The substitution energy, change in volume per atom and density of states near the Fermi level of 6 point defects in crystals that contain nickel are listed in the table below. All values were calculated with r2SCAN+SOC in the unnamed code.

```
crystal	crystal structure	defect	substitution energy (eV)	change in volume (%)	DOS within 0.4 eV of the Fermi level (states/eV per atom)
Al3Ni2	P-3m1	Sn-doped, cell of 30 atoms	0.764	1.557	0.25
NiSi	P2_13	C-doped, cell of 32 atoms	3.612	-1.206	0.29
InNi3Sn2	P6/mmm	Pb-doped, cell of 36 atoms	0.829	0.485	0.43
In2Ni3Se2	R-3m	N-doped, cell of 28 atoms	1.542	-2.687	0.45
LiNi2P2	I4/mmm	Al-doped, cell of 25 atoms	1.771	0.376	0.45
InNi	CsCl type	Al-doped, cell of 32 atoms	-0.770	-1.234	0.46
```

In most cases, the change in volume per atom is smaller where the density of states near the Fermi level is higher. An exception to this tendency is provided by Pb-doped InNi3Sn2 and C-doped NiSi: Pb-doped InNi3Sn2 has the higher density of states near the Fermi level of the two (0.43 states/eV per atom against 0.29 states/eV per atom), yet its change in volume per atom (0.485 %) is larger than that of C-doped NiSi (-1.206 %). Averaged over the 3 crystals that contain indium, the change in volume per atom is -1.145 %. For the other crystals, the average is 0.242 %. All defects considered are neutral. Their energies are given for atoms exchanged with the pure elements.